# Crystals that contain silver and their elastic constant C13, basal-plane thermal expansion coefficient at 300 K and volume per atom

Table entries give the elastic constant C13, basal-plane thermal expansion coefficient at 300 K and volume per atom for 8 crystals that contain silver. These values come from PET-OMAD-S calculations carried out in UPET 0.3.1.

```
crystal,structure,C13 (GPa),basal-plane thermal expansion coefficient at 300 K (×10⁻⁶/K),volume per atom (Å³)
InAgO2,P6_3/mmc,86.68,10.19,14.68
GaAgO2,R-3m,77.93,11.67,11.93
AlAg,NiAs type,68.40,4.32,16.10
ScAg2,I4/mmm,67.48,12.12,17.99
AlAg,I4_1/amd,62.39,29.89,16.12
Al3Ag,P4/mmm,56.08,22.00,16.14
BaAgAs,P6_3/mmc,28.66,8.65,26.90
SrAgP,P6_3/mmc,27.84,11.43,22.51
```

In general, the volume per atom falls as the elastic constant C13 rises, though not in every case. The tendency does not hold for InAgO2 and GaAgO2: InAgO2 has the higher elastic constant C13, 86.68 GPa against 77.93 GPa, but a larger volume per atom, 14.68 Å³ against 11.93 Å³. The elastic constant C13 ranges from 27.84 GPa for SrAgP to 86.68 GPa for InAgO2.